Table of density, lattice parameter b, formation energy and lattice parameter a for crystals of space group F222

I ran SevenNet-0 calculations in SevenNet 0.13.0 for 15 crystals of space group F222, and the table collects their density, lattice parameter b, formation energy and lattice parameter a.

| crystal | density (g/cm³) | b (Å) | formation energy (eV/atom) | a (Å) |
|---|---|---|---|---|
| TiVSi4 | 4.332 | 8.0436 | -0.5320 | 4.67 |
| VNiSi2Ge2 | 6.271 | 7.8898 | -0.0674 | 4.71 |
| TiWSi2Ge2 | 8.123 | 8.3539 | -0.3766 | 4.82 |
| TiMoSi2Ge2 | 6.388 | 8.5040 | -0.4260 | 4.85 |
| TiNiSi2Ge2 | 5.878 | 7.9837 | -0.1872 | 4.86 |
| ZrTiSi4 | 4.512 | 8.4081 | -0.5772 | 4.90 |
| TiSiGe | 5.425 | 8.3673 | -0.5002 | 4.94 |
| TiVGe4 | 6.967 | 8.4653 | -0.3349 | 4.96 |
| ZrVGe4 | 7.226 | 8.6380 | -0.3524 | 5.01 |
| TiNbGe4 | 7.273 | 8.6189 | -0.4268 | 5.03 |
| ScVGe4 | 6.469 | 8.5816 | -0.3407 | 5.05 |
| ScTaGa2As2 | 8.307 | 8.8166 | -0.4236 | 5.09 |
| LuVGe4 | 8.256 | 8.6927 | -0.2768 | 5.10 |
| Hf3Co4Ni2Si6 | 8.677 | 9.5598 | -0.7905 | 5.31 |
| HfCoNiSi2 | 8.652 | 9.5961 | -0.7890 | 5.32 |

I see a general tendency for a larger lattice parameter a to go with a larger lattice parameter b. One case against the trend: for TiSiGe the lattice parameter a is 4.94 Å and the lattice parameter b is 8.3673 Å, for TiMoSi2Ge2 the lattice parameter a is 4.85 Å and the lattice parameter b is 8.5040 Å. The larger lattice parameter a here comes with the smaller lattice parameter b. The largest lattice parameter a in the table belongs to HfCoNiSi2 (5.32 Å), the smallest to TiVSi4 (4.67 Å). These calculations say nothing about whether every crystal listed here can actually be made, and some are known only on paper.